## Calculated electron affinity, band gap and ionisation energy of films that contain gallium

Calculated values of electron affinity, band gap and ionisation energy are tabulated for 11 films that contain gallium. The method is PBE+D3 and the program CP2K. The crystal structures had previously been relaxed with PBEsol.

```
crystal            crystal structure    film  electron affinity (eV)  band gap (eV)  ionisation energy (eV)
Al2Ga3P5(11-20)                  R3m   7.7 Å                     4.4           1.28                     5.7
GaInSb2(11-20)                  P3m1   6.7 Å                     4.3           0.50                     4.8
AlGa2As3(11-20)                 P3m1  10.1 Å                     4.3           0.75                     5.1
GaP(110)                 zinc blende  21.1 Å                     4.3           1.06                     5.3
GaAlSb2(100)                   P-4m2  19.6 Å                     4.0           0.59                     4.6
AlGaO3(100)                     C2/m  17.5 Å                     3.7           3.17                     6.9
Li2Ga2Se3S(010)                   Cm   3.9 Å                     3.6           2.77                     6.4
GaIn4As3P2(11-20)                R3m   4.2 Å                     3.6           1.65                     5.2
GaIn2As3(100)                   Imm2   4.2 Å                     3.6           1.54                     5.1
Al2GaN3(11-20)                  P3m1   7.8 Å                     3.4           2.08                     5.5
Al5GaN6(10-10)                  P31m  14.1 Å                     2.9           2.98                     5.9
```

The band gap and the ionisation energy tend to rise together. Compare GaIn4As3P2(11-20) with Al2Ga3P5(11-20): the band gap is 1.65 eV and 1.28 eV respectively, so GaIn4As3P2(11-20) has the larger band gap, yet its ionisation energy is lower (5.2 eV against 5.7 eV). At 3.17 eV, the band gap of AlGaO3(100) is the largest in the table. That of GaInSb2(11-20), 0.50 eV, is the smallest.